## Table: formation energy, volume per atom and maximum atomic spin moment, crystals of space group I4/mcm that contain silicon

Table of formation energy, volume per atom and maximum atomic spin moment, calculated with PBE in VASP, covering 10 crystals of space group I4/mcm that contain silicon. Mean atomic mass comes straight from the formula, not from the calculations.

```
crystal      formation energy (eV/atom)  volume per atom (Å³)  mean atomic mass (u)  max. spin moment of an atom (μB)
MnNi4SiC2                          0.14                  9.75                 42.73                               2.6
Co4SiSb2                          -0.15                 14.24                 72.48                               0.4
Nb9Fe2Co2Si                       -0.20                 15.72                 78.13                               1.6
Nb9Co4Si                          -0.22                 15.59                 78.57                               0.0
MnFe4SiP2                         -0.31                 11.31                 46.04                               1.7
Fe5SiB2                           -0.36                  9.76                 41.12                               2.1
MnFe4SiB2                         -0.37                  9.79                 41.00                               2.1
LaCo9Si4                          -0.48                 12.37                 55.83                               0.9
LaCo8Si5                          -0.51                 12.46                 53.63                               0.6
Sc4MnSi3                          -0.69                 17.30                 39.88                               2.3
```

The largest maximum atomic spin moment in the table is that of MnNi4SiC2 (2.6 μB), the smallest that of Nb9Co4Si (0.0 μB). On the whole, crystals with a higher mean atomic mass have a smaller maximum atomic spin moment, though not without exception.

MnNi4SiC2 goes against this: its mean atomic mass is higher than that of MnFe4SiB2 (42.73 u against 41.00 u), yet its maximum atomic spin moment of 2.6 μB is larger than the 2.1 μB of MnFe4SiB2. The 5 crystals that contain cobalt have a mean maximum atomic spin moment of 0.7 μB, the others one of 2.2 μB.